The table lists the bulk modulus, volume per atom and maximum zone-centre phonon frequency without LO shift of 11 crystals of space group P4/mmm. All values were calculated with PBE in the unnamed plane-wave code.

```
crystal     bulk modulus (GPa)  volume per atom (Å³)  max. phonon at Γ, no LO shift (cm⁻¹)
SnPb3Te3Se                  40                33.525                                111.91
LaPd2As2                    93                20.175                                195.78
CaMgHf2P4                   98                19.396                                399.08
Yb2SO                       78                18.099                                320.54
AlInPt5                    180                16.682                                359.23
Ba2TiPbO6                  122                14.672                                648.54
Sr2TiPbO6                  133                13.953                                726.81
Al2CoPt                    179                13.237                                400.62
W2SiC                      244                13.213                                486.20
SrCaTa2O6                  185                13.205                                673.54
Al2CoRu                    191                12.680                                376.35
```

Crystals with a larger volume per atom mostly have a lower bulk modulus. This is a tendency, not a strict rule. An exception appears with AlInPt5 and Sr2TiPbO6. Of the two, AlInPt5 has the larger volume per atom: 16.682 Å³ versus 13.953 Å³. Its bulk modulus, however, is higher: 180 GPa versus 133 GPa. The volume per atom is largest for SnPb3Te3Se (33.525 Å³). It is smallest for Al2CoRu (12.680 Å³).